## Shear modulus and elastic constant C12 in crystals that contain oxygen, computed values

Calculated values only: shear modulus and elastic constant C12 of 10 crystals that contain oxygen, obtained with MACE 0.3.16 at the MACE-MPA-0 level. Mean atomic mass follows from the chemical formula alone and is given for comparison.

| crystal | shear modulus (GPa) | mean atomic mass (u) | C12 (GPa) |
|---|---|---|---|
| Ca2SiGeO6 (Fm-3m) | 138 | 27.69 | 115.74 |
| ScTi2FeO6 (R3) | 46 | 29.25 | 141.39 |
| ZrSiO4 (F-43m) | 16 | 30.55 | 92.58 |
| TiCoNiSnO6 (R3) | 72 | 38.02 | 140.00 |
| MnZnO2 (P3m1) | 28 | 38.08 | 94.40 |
| CdCo7O8 (P3m1) | 40 | 40.81 | 121.56 |
| ScInO3 (R3) | 65 | 41.55 | 109.77 |
| Rh2O3 (R-3c) | 83 | 50.76 | 181.56 |
| HfO2 (P4_2/mnm) | 103 | 70.16 | 176.95 |
| LaCdPO (R-3m) | 40 | 74.57 | 70.90 |

At 181.56 GPa, the elastic constant C12 of Rh2O3 is the highest in the set, while LaCdPO sits at the bottom with 70.90 GPa. Sorting by shear modulus puts the crystals roughly, but not strictly, in order of rising elastic constant C12. Ca2SiGeO6 and ScTi2FeO6 go against this: Ca2SiGeO6 has the higher shear modulus (138 GPa against 46 GPa), yet its elastic constant C12 is lower, 115.74 GPa against 141.39 GPa.